## Mean nearest-neighbour distance and minimum optical phonon frequency of crystals that contain oxygen

Take 7 crystals that contain oxygen. Their mean nearest-neighbour distance and minimum optical phonon frequency were worked out with non-SCC DFTB in DFTB+, and that is what the table shows.

<table>
<tr><th>crystal</th><th>structure</th><th>mean nearest-neighbour distance (Å)</th><th>min. optical phonon at Γ (cm⁻¹)</th></tr>
<tr><td>SiO2</td><td>Pa-3</td><td>1.791</td><td>371.1</td></tr>
<tr><td>SiO2</td><td>rutile</td><td>1.754</td><td>209.6</td></tr>
<tr><td>SiO2</td><td>P3_121</td><td>1.593</td><td>110.8</td></tr>
<tr><td>SiO2</td><td>P3_221</td><td>1.593</td><td>110.8</td></tr>
<tr><td>SiO2</td><td>C2/c</td><td>1.590</td><td>76.0</td></tr>
<tr><td>SiO2</td><td>Fd-3m</td><td>1.581</td><td>-103.1</td></tr>
<tr><td>SiO2</td><td>P6_3/mmc</td><td>1.581</td><td>-104.7</td></tr>
</table>

If you run down the column, SiO2 (Pa-3) has the highest minimum optical phonon frequency at 371.1 cm⁻¹, and SiO2 (P6_3/mmc) has the lowest at -104.7 cm⁻¹. There is a tendency here: where the minimum optical phonon frequency is higher, the mean nearest-neighbour distance is usually larger too. A quick word on the negative numbers below. They are imaginary phonon frequencies written with a minus sign, and having even one of them means this form of the structure is not stable.